**Calculated mean nearest-neighbour distance, shear modulus, elastic constant C13 and elastic constant C11 for crystals of space group P-3m1**

MACE-MPA-0+D3(BJ) calculations in MACE gave the mean nearest-neighbour distance, shear modulus, elastic constant C13 and elastic constant C11 listed here for 12 crystals of space group P-3m1. Calculations of this kind do not show whether all of these crystals can be made, and some exist only on paper.

<table>
<tr><th>crystal</th><th>mean nearest-neighbour distance (Å)</th><th>shear modulus (GPa)</th><th>C13 (GPa)</th><th>C11 (GPa)</th></tr>
<tr><td>Rb2LiFeF6</td><td>2.188</td><td>11.4</td><td>4</td><td>46.76</td></tr>
<tr><td>Mg2In2Te2S3</td><td>2.567</td><td>16.1</td><td>13</td><td>63.69</td></tr>
<tr><td>Mg2Ga2Te2S3</td><td>2.432</td><td>17.6</td><td>14</td><td>90.47</td></tr>
<tr><td>TiSn4S10</td><td>2.545</td><td>26.3</td><td>15</td><td>140.98</td></tr>
<tr><td>Zn3H4O5</td><td>1.360</td><td>28.0</td><td>21</td><td>142.25</td></tr>
<tr><td>Zr2Hf3S10</td><td>2.546</td><td>24.7</td><td>14</td><td>156.27</td></tr>
<tr><td>ScGaCu2O4</td><td>1.907</td><td>42.1</td><td>93</td><td>181.60</td></tr>
<tr><td>LaScAl2O6</td><td>1.934</td><td>63.4</td><td>138</td><td>194.41</td></tr>
<tr><td>LaScIn2O6</td><td>2.160</td><td>48.2</td><td>112</td><td>209.57</td></tr>
<tr><td>WSeS</td><td>2.452</td><td>32.4</td><td>15</td><td>218.25</td></tr>
<tr><td>Sc2GaInO6</td><td>2.068</td><td>44.2</td><td>81</td><td>230.36</td></tr>
<tr><td>YScAl2O6</td><td>1.924</td><td>88.5</td><td>143</td><td>264.23</td></tr>
</table>

YScAl2O6 tops the table in elastic constant C11 with 264.23 GPa, while Rb2LiFeF6 is at the bottom with 46.76 GPa. On the whole, the elastic constant C11 is higher where the shear modulus is higher. LaScAl2O6 goes against this: its shear modulus is higher than that of WSeS (63.4 GPa against 32.4 GPa), yet its elastic constant C11 is lower (194.41 GPa against 218.25 GPa). Of the crystals, 5 contain scandium. Their mean elastic constant C11 is 216.03 GPa, against 122.67 GPa for the others.